Films that contain gold compared by work function, mean nearest-neighbour distance and surface energy

Below are 19 films that contain gold with their work function, mean nearest-neighbour distance and surface energy, all computed with PBE using VASP.

| crystal | crystal structure | film | work function (eV) | mean nearest-neighbour distance (Å) | surface energy (J/m²) |
|---|---|---|---|---|---|
| AuPd(11-20) | R-3m | 5.7 Å | 5.14 | 2.77 | 1.287 |
| CuAu(110) | P4/mmm | 6.1 Å | 4.95 | 2.71 | 1.105 |
| Ag2Au(10-11) | CdI2 type | 4.8 Å | 4.87 | 2.92 | 0.694 |
| CuAu3Sn4(100) | C2/m | 11.0 Å | 4.50 | 2.69 | 0.768 |
| Al2Au(110) | antifluorite | 4.3 Å | 4.47 | 2.60 | 1.059 |
| CuAuSnBi(11-20) | P3m1 | 6.7 Å | 4.43 | 2.71 | 0.559 |
| CuAuSn2(11-20) | P-3m1 | 8.6 Å | 4.42 | 2.70 | 0.674 |
| Cu3AuSn4(10-10) | P-3m1 | 11.0 Å | 4.31 | 2.63 | 0.680 |
| NiAuSn2(11-20) | P-3m1 | 6.3 Å | 4.26 | 2.61 | 0.831 |
| AuPdSn2(10-10) | P-3m1 | 11.0 Å | 4.19 | 2.76 | 0.678 |
| AlAu(010) | P2_1/m | 3.5 Å | 4.17 | 2.47 | 0.873 |
| CuAuSb2(10-10) | P-3m1 | 3.8 Å | 4.07 | 2.67 | 0.251 |
| In2Au(100) | P4/nmm | 5.3 Å | 4.04 | 2.96 | 0.478 |
| LuAuSn(110) | half-Heusler | 9.4 Å | 3.94 | 2.85 | 1.174 |
| Hf4CuAu(100) | C2/m | 5.7 Å | 3.84 | 2.79 | 2.609 |
| LaAu2Sn(110) | Heusler | 10.3 Å | 3.63 | 3.00 | 0.713 |
| LuAu(110) | CsCl type | 15.0 Å | 3.59 | 3.00 | 1.040 |
| Mg5Au(10-10) | R32 | 4.6 Å | 3.53 | 2.80 | 0.760 |
| Mg3Au(0001) | P-3c1 | 12.9 Å | 3.32 | 2.78 | 0.794 |

No crystal in the table exceeds Hf4CuAu(100) in surface energy (2.609 J/m²), and none falls below CuAuSb2(10-10) (0.251 J/m²). No consistent trend links work function and surface energy in these data.